# Minimum direct gaps of crystals that contain yttrium

Below, the table shows the minimum direct gaps of 6 crystals that contain yttrium, as we calculate them with rVV10 in Quantum ESPRESSO 7.5. We first relax all structures with PBE and then carry out the calculations on them. We obtain the mean atomic mass from the formula, not from the calculations.

```
crystal   structure  minimum direct gap (eV)  mean atomic mass (u)
KYSn2O6      P4/mmm                      1.9                 46.14
YScO3          P3m1                      3.9                 36.37
YAlGa2N4         Pm                      1.6                 38.92
YClO         P4/nmm                      5.1                 46.79
YSc2InN4       Cmmm                      0.8                 43.71
YAl2GaO6        R32                      2.8                 30.86
```

At 5.1 eV, the minimum direct gap of YClO is the largest minimum direct gap in the table. The smallest minimum direct gap belongs to YSc2InN4, with 0.8 eV. For this set of crystals, knowing the mean atomic mass tells us little about the minimum direct gap.